Table of formation energy, longitudinal speed of sound and shear modulus for crystals that contain gold

The table holds formation energy, longitudinal speed of sound and shear modulus for 11 crystals that contain gold. The values come from MACE-MPA-0 calculations run in MACE 0.3.16. Unlike the other columns, the mean atomic mass needs no calculation beyond the formula.

| crystal | structure | mean atomic mass (u) | formation energy (eV/atom) | longitudinal speed of sound (km/s) | shear modulus (GPa) |
|---|---|---|---|---|---|
| Rb2KAuO | P4/mmm | 84.60 | -0.76 | 2.572 | 9.9 |
| In3Au3Sb2 | Pmm2 | 147.36 | -0.07 | 2.595 | 8.0 |
| Mg2AgAu | P4/mmm | 88.36 | -0.44 | 3.512 | 25.4 |
| Cs5AuSb2 | R-3m | 138.13 | -0.45 | 2.132 | 5.9 |
| LaCeAu2Bi2Sb2 | Pmm2 | 166.81 | -0.67 | 3.066 | 27.2 |
| Mn3Au3Sn2 | Amm2 | 124.14 | 0.04 | 2.839 | 13.9 |
| CeAuBiSb | Pmm2 | 166.96 | -0.63 | 3.079 | 30.1 |
| AuO2 | I4_1/amd | 76.32 | 0.13 | 3.794 | 13.2 |
| AgAuRh2 | P2/m | 127.66 | 0.20 | 4.306 | 61.7 |
| AlGa3Au2 | Pn-3m | 105.02 | -0.28 | 3.396 | 20.0 |
| ScAuSn | half-Heusler | 120.21 | -0.75 | 3.868 | 34.7 |

Where the shear modulus is higher, the longitudinal speed of sound is mostly higher too. Compare LaCeAu2Bi2Sb2 with AuO2: shear modulus 27.2 GPa against 13.2 GPa, longitudinal speed of sound 3.066 km/s against 3.794 km/s. The shear modulus of LaCeAu2Bi2Sb2 is higher, yet its longitudinal speed of sound is lower. Likewise, CeAuBiSb and Mg2AgAu do not follow the trend. Of the two, CeAuBiSb has the higher shear modulus (30.1 GPa against 25.4 GPa), while its longitudinal speed of sound, 3.079 km/s, is lower than the 3.512 km/s of Mg2AgAu. The 4 crystals that contain antimony have a mean longitudinal speed of sound of 2.718 km/s, the others one of 3.470 km/s.